This file holds band gap, volume per atom and density for 11 crystals that contain oxygen. The values come from AM05 calculations run in VASP. The column for mean atomic mass is taken from the formula. No calculation was needed for it.

| crystal | structure | band gap (eV) | volume per atom (Å³) | mean atomic mass (u) | density (g/cm³) |
|---|---|---|---|---|---|
| PdRhO2 | R-3m | 0.00 | 11.80 | 60 | 8.493 |
| ZrHfO4 | Pc | 3.92 | 11.07 | 56 | 8.344 |
| Zn3HgO4 | P3m1 | 0.00 | 13.09 | 58 | 7.304 |
| Zr3HfO8 | P-4m2 | 4.09 | 11.05 | 48 | 7.265 |
| LaNbO4 | P-4m2 | 1.35 | 12.36 | 49 | 6.625 |
| SnAsO3 | Fm-3m | 0.55 | 12.19 | 48 | 6.583 |
| SrRuO3 | cubic perovskite | 0.00 | 11.97 | 47 | 6.565 |
| TiCd2GeO6 | R3 | 2.36 | 11.71 | 44 | 6.256 |
| ZrHfSn2O8 | Pmm2 | 2.95 | 20.47 | 53 | 4.294 |
| TiVO4 | I-4m2 | 0.00 | 11.05 | 27 | 4.078 |
| SnO2 | P6_3/mmc | 1.63 | 28.83 | 50 | 2.893 |

Knowing the band gap of a crystal here does not help predict its volume per atom. For the 3 crystals that contain zirconium, the band gap averages 3.65 eV. For the remaining crystals it averages 0.74 eV.